# Exercise: density of states near the Fermi level and work function across films that contain platinum

Here 11 films that contain platinum are compared by their density of states near the Fermi level and work function, each value calculated with PBE as implemented in SIESTA. All geometries come from an earlier relaxation with PBEsol.

| crystal | crystal structure | film | DOS within 0.2 eV of the Fermi level (states/eV per atom) | work function (eV) |
|---|---|---|---|---|
| NiPt(110) | P4/mmm | 3.8 Å | 2.37 | 5.12 |
| NiPt3Ru(001) | – | 14 Å, Ni at the surface | 1.33 | 4.26 |
| NiPtMo(100) | Imm2 | 4.0 Å | 1.21 | 4.56 |
| TiPt(001) | Pmma | 9.6 Å | 1.09 | 3.45 |
| NiPtW(100) | Imm2 | 4.1 Å | 1.05 | 4.41 |
| AlPt3(111) | Cu3Au type | 4.5 Å | 0.92 | 5.21 |
| Cu3Pt2(10-11) | R-3m | 4.6 Å | 0.87 | 5.11 |
| PtRhO4(010) | Cmmm | 9.6 Å | 0.58 | 6.48 |
| PdPtTe2(11-20) | P-3m1 | 10.5 Å | 0.56 | 4.58 |
| Al5Ni4Pt(110) | P4/mmm | 6.1 Å | 0.46 | 4.61 |
| LaPt2SiGe(010) | Pmm2 | 10.8 Å | 0.45 | 3.82 |

Plotted against each other, work function and density of states near the Fermi level would show no clear trend in this table.